# Table of maximum atomic spin moment and distance to the site's neighbours: point defects in crystals that contain selenium

Listed below are 8 point defects in crystals that contain selenium with their maximum atomic spin moment and distance to the site's neighbours. All values were calculated with r2SCAN, using VASP 6.6.1.

| crystal | crystal structure | defect | max. spin moment of an atom (μB) | mean distance to neighbours (Å) |
|---|---|---|---|---|
| MgSe | zinc blende | 12.5% I | 0.028 | 3.0967 |
| MgHgSe2 | P3m1 | 5.56% Sb | 0.221 | 2.7678 |
| ZrSe2 | P2_1/c | 25% Nb | 0.764 | 2.6971 |
| MgCr5Se8 | F-43m | Cl-doped, cell of 28 atoms | 3.947 | 2.5829 |
| ZnSe | wurtzite | Pt-doped, cell of 36 atoms | 0.944 | 2.5027 |
| MoSe2 | – | 25% Fe, sheet | 2.601 | 2.4818 |
| KFeSe2 | C2/c | Mn-doped, cell of 32 atoms | 3.512 | 2.3767 |
| VTl3Se4 | I-43m | Cl-doped, cell of 32 atoms | 1.210 | 2.2619 |

Broadly, as the maximum atomic spin moment rises here, the distance to the site's neighbours falls. Cl-doped MgCr5Se8 and Cl-doped VTl3Se4 are an exception. The maximum atomic spin moment of Cl-doped MgCr5Se8, 3.947 μB, exceeds that of Cl-doped VTl3Se4, 1.210 μB, yet the distance to the site's neighbours of Cl-doped MgCr5Se8 is larger: 2.5829 Å against 2.2619 Å.